# Values of mean nearest-neighbour distance and density for a set of crystals of space group C2/m

Here are 13 crystals of space group C2/m with their mean nearest-neighbour distance and density, calculated with EAM using LAMMPS. As for the mean atomic mass, that is taken from the formula rather than calculated.

| crystal | mean atomic mass (u) | mean nearest-neighbour distance (Å) | density (g/cm³) |
|---|---|---|---|
| AuPd2Pt12 | 183.4 | 2.76 | 20.159 |
| Pt6WMo2 | 171.8 | 2.75 | 18.262 |
| TaW | 182.4 | 2.77 | 18.034 |
| CuAu | 130.3 | 2.70 | 14.846 |
| AgAuPd2 | 129.4 | 2.79 | 13.660 |
| WMo4 | 113.5 | 2.73 | 11.988 |
| NiPd | 82.6 | 2.57 | 10.448 |
| Cu4Ag | 72.4 | 2.54 | 9.224 |
| FeCo2Ni3 | 58.3 | 2.49 | 8.736 |
| Ti2Mo3 | 76.7 | 2.70 | 7.775 |
| Ti3Mo4 | 75.3 | 2.75 | 7.608 |
| Al3Ni | 34.9 | 2.59 | 4.182 |
| Al6Co | 31.5 | 2.53 | 3.503 |

Broadly speaking, a crystal with a higher mean atomic mass also has a larger mean nearest-neighbour distance, but the pattern is not strict. CuAu and Ti3Mo4 go the other way. The mean atomic mass is 130.3 u for CuAu and 75.3 u for Ti3Mo4, so higher for CuAu, but the mean nearest-neighbour distance of CuAu is smaller, 2.70 Å against 2.75 Å. Likewise, AuPd2Pt12 has a higher mean atomic mass than AgAuPd2, 183.4 u against 129.4 u, but a smaller mean nearest-neighbour distance, 2.76 Å against 2.79 Å. In terms of mean nearest-neighbour distance, the range runs from 2.49 Å for FeCo2Ni3 up to 2.79 Å for AgAuPd2.